# Volume per atom and density of crystals of space group P4/mmm

This entry collects volume per atom and density of 9 crystals of space group P4/mmm. We calculated everything with PBEsol, using VASP 6.6.1. Mean atomic mass comes straight from the formula, not from the calculations.

<table>
<tr><th>crystal</th><th>mean atomic mass (u)</th><th>volume per atom (Å³)</th><th>density (g/cm³)</th></tr>
<tr><td>Na2HI</td><td>43.47</td><td>27.014</td><td>2.67</td></tr>
<tr><td>CsNaSn2Cl6</td><td>60.60</td><td>32.891</td><td>3.06</td></tr>
<tr><td>CsKSn2I6</td><td>117.08</td><td>46.486</td><td>4.18</td></tr>
<tr><td>Sr2SbH</td><td>74.50</td><td>29.246</td><td>4.23</td></tr>
<tr><td>RbLaMg2O4</td><td>42.12</td><td>15.232</td><td>4.59</td></tr>
<tr><td>MnAl2Fe</td><td>41.19</td><td>12.037</td><td>5.68</td></tr>
<tr><td>TaNbAl6</td><td>54.47</td><td>15.622</td><td>5.79</td></tr>
<tr><td>SrCoAsO2</td><td>50.69</td><td>14.517</td><td>5.80</td></tr>
<tr><td>Zn2CrFe</td><td>59.65</td><td>12.764</td><td>7.76</td></tr>
</table>

The volume per atom runs from 12.037 Å³ for MnAl2Fe up to 46.486 Å³ for CsKSn2I6. On the whole, crystals with a higher density have a smaller volume per atom, though not every pair follows this. CsKSn2I6 and Na2HI don't fit this. The density of CsKSn2I6 is higher (4.18 g/cm³ vs. 2.67 g/cm³), but its volume per atom of 46.486 Å³ is larger than the 27.014 Å³ of Na2HI. For CsKSn2I6, the larger volume per atom is outweighed by heavier atoms: a mean atomic mass of 117.08 u, compared with 43.47 u for Na2HI. That is why CsKSn2I6 is the denser of the two. With density values of 4.18 g/cm³ and 4.23 g/cm³, CsKSn2I6 and Sr2SbH are almost level, yet their volumes per atom differ clearly (46.486 Å³ against 29.246 Å³).